This entry covers 10 crystals of space group Pmm2. Their minimum direct gap, effective hole mass and bulk modulus come from r2SCAN calculations run in the unnamed code.

```
crystal     minimum direct gap (eV)  hole mass (mₑ)  bulk modulus (GPa)
Ca2TiSnO6                     3.699            1.54              132.69
MgCdSeS                       2.170            0.48               54.88
Al5InP6                       1.718            0.46               86.52
Al5InAs6                      1.617            0.39               72.65
ZnCdSeS                       1.462            0.32               62.92
Si7Ge                         0.877            0.21               94.03
AlGaSbP                       0.729            0.19               68.38
GaInAsP                       0.726            0.13               70.03
Al2GaInSb4                    0.917            0.13               51.95
AlTlAsP                       0.470            0.10               65.52
```

As a rule, the effective hole mass and the minimum direct gap go up together here, though not in every case. AlGaSbP and Al2GaInSb4 go against this: AlGaSbP has an effective hole mass of 0.19 mₑ and Al2GaInSb4 one of 0.13 mₑ, but the minimum direct gap is 0.729 eV for AlGaSbP and 0.917 eV for Al2GaInSb4, so that of AlGaSbP is smaller.